# The net spin moment per atom and formation energy of crystals of space group Pmm2 that contain copper

What follows is a table of 9 crystals of space group Pmm2 that contain copper together with their net spin moment per atom and formation energy. The values are not measured but calculated, using PBE as implemented in GPAW.

```
crystal      net moment per atom (μB)  formation energy (eV/atom)
CoCuAuPt                         0.58                       0.014
Co4Cu5Pt3                        0.63                       0.053
CoNiCuPd                         0.65                       0.025
Co4NiCu5Pt2                      0.66                       0.053
Co4Ni2Cu5Pt                      0.67                       0.071
Co4Ni3Cu5                        0.69                       0.085
Co2NiCu                          0.98                       0.093
Fe3Cu5                           0.99                       0.118
Co5Cu3                           1.01                       0.127
```

- The highest formation energy in the table belongs to Co5Cu3 and the lowest to CoCuAuPt, the two values being 0.127 eV/atom and 0.014 eV/atom.
- The net spin moment per atom and the formation energy tend to go together: where the net spin moment per atom is larger, the formation energy is mostly higher as well.
- A departure from this tendency is seen for CoNiCuPd and Co4Cu5Pt3. Of the two, CoNiCuPd has the larger net spin moment per atom, 0.65 μB compared with 0.63 μB, whereas its formation energy, 0.025 eV/atom, is lower than the 0.053 eV/atom of Co4Cu5Pt3.
- Among the 4 crystals that contain platinum, the formation energy is 0.048 eV/atom on average, while the remaining crystals give a mean of 0.090 eV/atom.